## Formation energy and maximum zone-centre phonon frequency without LO shift for a set of crystals that contain iridium

For 10 crystals that contain iridium, the table gives the formation energy and maximum zone-centre phonon frequency without LO shift as calculated with PBEsol in Quantum ESPRESSO.

| crystal | structure | formation energy (eV/atom) | max. phonon at Γ, no LO shift (cm⁻¹) |
|---|---|---|---|
| MgZrInIr | F-43m | −0.50 | 295.2 |
| PtIrSi | half-Heusler | −0.69 | 370.4 |
| MgZrAlIr | F-43m | −0.64 | 336.7 |
| Al2CoIr | Heusler | −0.76 | 356.5 |
| TaCo2Ir | P4/mmm | −0.40 | 247.0 |
| VIr3 | Cu3Au type | −0.49 | 185.5 |
| TaIrSi | half-Heusler | −0.72 | 287.7 |
| Ir2SiGe | Heusler | −0.14 | 248.4 |
| NbAlIr2 | P4/mmm | −0.79 | 360.3 |
| IrMo3 | Pm-3n | −0.10 | 287.0 |

Crystals with a higher formation energy mostly have a lower maximum zone-centre phonon frequency without LO shift. An exception: IrMo3, with a higher formation energy than VIr3 (−0.10 eV/atom against −0.49 eV/atom), has a maximum zone-centre phonon frequency without LO shift of 287.0 cm⁻¹, which is higher than the 185.5 cm⁻¹ of VIr3. The same deviation also occurs for PtIrSi and Al2CoIr. With −0.69 eV/atom, PtIrSi has the higher formation energy of the two (Al2CoIr: −0.76 eV/atom), yet its maximum zone-centre phonon frequency without LO shift of 370.4 cm⁻¹ is higher than the 356.5 cm⁻¹ of Al2CoIr. For the 3 crystals that contain aluminium, the formation energy averages −0.73 eV/atom, compared with −0.43 eV/atom for all others. The formation energy ranges from −0.79 eV/atom for NbAlIr2 to −0.10 eV/atom for IrMo3.